**Table of minimum direct gap and electron affinity for films that contain aluminium**

For 11 films that contain aluminium, minimum direct gap and electron affinity were calculated with PBE+D3(BJ) using SIESTA. The results are listed below. Crystal structures were relaxed beforehand with PBE.

```
crystal            crystal structure    film  minimum direct gap (eV)  electron affinity (eV)
AlGa2As2P(11-20)                P3m1   6.0 Å                     0.62                    4.77
Al2Ga3As4P(11-20)                R3m   6.0 Å                     0.53                    4.76
Ga3AlAs4(010)                     Cm   6.1 Å                     0.62                    4.63
AlGaPN(11-20)                    R3m   7.1 Å                     1.00                    4.30
AlGa2B2P5(11-20)                 R3m   3.6 Å                     1.45                    3.97
InAlN2(100)                   Pna2_1   5.8 Å                     1.52                    3.95
AlGaCu2O4(11-20)               P-3m1   4.4 Å                     0.95                    3.91
Al2Ga3Sb5(100)                 I-4m2   4.4 Å                     1.12                    3.70
Al2Ga3As5(11-20)                 R3m   4.1 Å                     1.96                    3.45
Al4C3(11-20)                    R-3m   6.7 Å                     1.67                    3.20
AlN(10-10)                  wurtzite  13.5 Å                     2.83                    2.84
```

- The largest electron affinity in the table belongs to AlGa2As2P(11-20) at 4.77 eV, the smallest to AlN(10-10) at 2.84 eV.
- In most pairs of crystals, the one with the larger electron affinity has the smaller minimum direct gap.
- Compare AlGa2B2P5(11-20) and AlGaCu2O4(11-20): AlGa2B2P5(11-20) has the larger electron affinity (3.97 eV, 3.91 eV), yet its minimum direct gap of 1.45 eV is larger than that of AlGaCu2O4(11-20), 0.95 eV.
- Averaged over the 8 crystals that contain gallium, electron affinity is 4.19 eV. Over the other crystals it is 3.33 eV.